This table holds calculated band gaps for 6 crystals that contain molybdenum. The method was PW91, run in Quantum ESPRESSO. The geometries were not relaxed in these runs. They had been relaxed with PBE+D3(BJ) before. Unlike the other columns, the mean atomic mass is fixed by the formula. It was not calculated.

```
crystal           band gap (eV)  mean atomic mass (u)
WMoSe4 (P-6m2)            0.779                    99
WMoSe4 (P-3m1)            0.758                    99
MoSe2 (P6_3/mmc)          0.726                    85
WMoSe2S2 (P3m1)           0.616                    84
WMoP2Br2 (P-6m2)          0.000                    84
ReMoSe2S2 (P3m1)          0.000                    84
```

Crystals with a larger band gap mostly have a higher mean atomic mass as well.